Table: maximum shift of a host atom, outward shift of the neighbours and defect formation energy of aluminium vacancies

Below: maximum shift of a host atom, outward shift of the neighbours and defect formation energy for 10 aluminium vacancies, as calculated with SevenNet-0 in SevenNet.

| crystal | crystal structure | defect | max. shift of a host atom (Å) | mean outward shift of neighbours (Å) | defect formation energy (eV) |
|---|---|---|---|---|---|
| HfAl3 | I4/mmm | Al vacancy (site 1 of 3), cell of 31 atoms | 0.1 | -0.01 | 1.5 |
| AlCu | C2/m | Al vacancy (next to 6 Al and 6 Cu), cell of 29 atoms | 0.2 | -0.06 | 0.3 |
| Al2O3 | C2/m | Al vacancy (4-fold site), cell of 29 atoms | 0.2 | 0.16 | 4.1 |
| ScAl2InO6 | R3 | Al vacancy (site 2 of 2), cell of 39 atoms | 0.2 | 0.17 | 11.3 |
| Al2InN3 | Cm | Al vacancy (site 2 of 4), cell of 35 atoms | 0.2 | 0.20 | 9.1 |
| NaAlO2 | R-3m | Al vacancy, +1.2% biaxial strain in the (0001) plane, cell of 27 atoms | 0.2 | 0.20 | 11.4 |
| Al2Ga2As3P | Pm | Al vacancy (next to 4 As), cell of 31 atoms | 0.3 | -0.30 | 2.5 |
| AlGaInSb3 | Cm | Al vacancy (site 1 of 2), cell of 23 atoms | 0.3 | -0.22 | 1.3 |
| Al5GaN6 | P3m1 | Al vacancy (site 1 of 5), cell of 47 atoms | 0.3 | 0.32 | 8.6 |
| Al2GaInN4 | Cm | Al vacancy (site 4 of 4), cell of 31 atoms | 0.9 | 0.53 | 8.0 |

- The highest defect formation energy in the table was found for the Al vacancy in NaAlO2, at 11.4 eV. The lowest defect formation energy was that of the Al vacancy in AlCu, at 0.3 eV.
- The table showed a tendency for the defect formation energy to be higher in crystals whose outward shift of the neighbours was larger.
- One case ran the other way: the Al vacancy in Al2GaInN4, with the larger outward shift of the neighbours (0.53 Å against 0.17 Å for the Al vacancy in ScAl2InO6), had a defect formation energy of 8.0 eV, lower than the 11.3 eV of the Al vacancy in ScAl2InO6.
- The Al vacancy in AlCu and the Al vacancy in Al2Ga2As3P also went against the trend. The Al vacancy in AlCu had the larger outward shift of the neighbours of the two (-0.06 Å against -0.30 Å), but its defect formation energy was lower, at 0.3 eV against 2.5 eV for the Al vacancy in Al2Ga2As3P.
- The mean defect formation energy was 8.9 eV among the 3 crystals that contain oxygen and 4.5 eV among the rest.

Each defect was neutral, and its energy referred to exchange of atoms with the pure elements.